rVV10 calculations in the unnamed plane-wave code gave the mean nearest-neighbour distance and formation energy listed here for 17 crystals that contain tantalum.

\begin{tabular}{lrrr}
\hline
crystal & structure & mean nearest-neighbour distance (Å) & formation energy (eV/atom) \\
\hline
TiTaMo2S8 & Pmm2 & 2.4462 & -1.0580 \\
Ta3CN2 & R32 & 2.2600 & -0.8747 \\
TaW3Te4Se4 & P3m1 & 2.6595 & -0.2497 \\
TaSi2SnC2 & P3m1 & 2.0850 & 0.2344 \\
TiTa3O8 & P2/m & 2.0152 & -2.9135 \\
TiTaMo2O8 & Pmm2 & 2.0471 & -2.2319 \\
Ta3NbS8 & P-3m1 & 2.4976 & -1.1441 \\
TaMo4Se10 & P1 & 2.5721 & -0.6206 \\
Ti2TaS6 & C2/m & 2.4471 & -1.3565 \\
Ta4Te5S3 & Cm & 2.6254 & -0.5799 \\
TiTaMo2Se8 & Pmm2 & 2.5821 & -0.6843 \\
TiTaMo2Te8 & Pmm2 & 2.7822 & -0.2589 \\
TaVSn2TeSeS6 & P3m1 & 2.5692 & -0.6080 \\
TaMoSe4 & Cm & 2.5932 & -0.6572 \\
TaSn2BiO6 & Pmm2 & 2.0812 & -1.8334 \\
TaPb2BiO6 & Pmm2 & 2.1082 & -1.8603 \\
TaSe5 & Cmcm & 2.5812 & -0.3243 \\
\hline
\end{tabular}

The largest mean nearest-neighbour distance belongs to TiTaMo2Te8 (2.7822 Å), the smallest to TiTa3O8 (2.0152 Å). The mean nearest-neighbour distance mostly rises with the formation energy: a higher formation energy tends to come with a larger mean nearest-neighbour distance. TaSi2SnC2 goes against this: its formation energy is higher than that of TiTaMo2Se8 (0.2344 eV/atom against −0.6843 eV/atom), yet its mean nearest-neighbour distance is smaller (2.0850 Å against 2.5821 Å). Some of these crystals exist only on paper, and calculations like these do not show which of them can be made.